Gap between filled and empty levels and maximum atomic spin moment for point defects in crystals that contain germanium

For 18 point defects in crystals that contain germanium, the gap between filled and empty levels and maximum atomic spin moment were calculated in CP2K 2026.2 at the PBE+D3(BJ) level and are listed in the table. Structures come from an earlier relaxation with PBE.

```
crystal     crystal structure                                             defect  gap between filled and empty levels (eV)  max. spin moment of an atom (μB)
GeO2                 P4_2/mnm                   F interstitial, cell of 25 atoms                                      1.16                             0.695
GeSnO4                   Cmmm                   F interstitial, cell of 25 atoms                                      0.90                             0.758
Ge3N4                  P6_3/m                          C-doped, cell of 28 atoms                                      0.81                             0.878
Si2GeN4                P2_1/m                          C-doped, cell of 28 atoms                                      0.74                             0.764
Si2GeO6                    C2                         Bi-doped, cell of 36 atoms                                      0.61                             0.266
GeS2                        –                Ge vacancy, sheet, cell of 35 atoms                                      0.49                             0.628
GeSe                        –                  Sb-doped, sheet, cell of 32 atoms                                      0.49                             0.596
SiGeO4                 C222_1                   F interstitial, cell of 25 atoms                                      0.48                             0.592
GeC                  wurtzite                   H interstitial, cell of 49 atoms                                      0.30                             0.511
La3CuGeSe7               P6_3  Ge-on-Se antisite (site 1 of 3), cell of 24 atoms                                      0.30                             1.265
KAgGeF6                 F-43m                         Sb-doped, cell of 36 atoms                                      0.12                             0.423
Si5GeN8                    Pm          N vacancy (site 1 of 8), cell of 27 atoms                                      0.12                             0.535
SiGe5N8                    Pm          N vacancy (site 1 of 8), cell of 27 atoms                                      0.04                             0.319
In2Ge2O7                 C2/m                         Pb-doped, cell of 33 atoms                                      0.00                             0.293
GeSeS                       –                 S vacancy, sheet, cell of 35 atoms                                      0.00                             0.000
ZnGeO3                    R-3                                           12.5% Ga                                      0.00                             0.093
Si3Ge3N8                   R3         N vacancy (next to 3 Si), cell of 27 atoms                                      0.00                             0.256
Si4GeC5                    Cm          C vacancy (site 3 of 5), cell of 29 atoms                                      0.00                             0.361
```

The maximum atomic spin moment mostly follows the gap between filled and empty levels. A crystal whose gap between filled and empty levels is larger usually also has a larger maximum atomic spin moment. An exception appears with Bi-doped Si2GeO6, whose gap between filled and empty levels of 0.61 eV exceeds that of the N vacancy in Si5GeN8 (0.12 eV). Its maximum atomic spin moment, 0.266 μB, is nevertheless smaller than that of the N vacancy in Si5GeN8, 0.535 μB.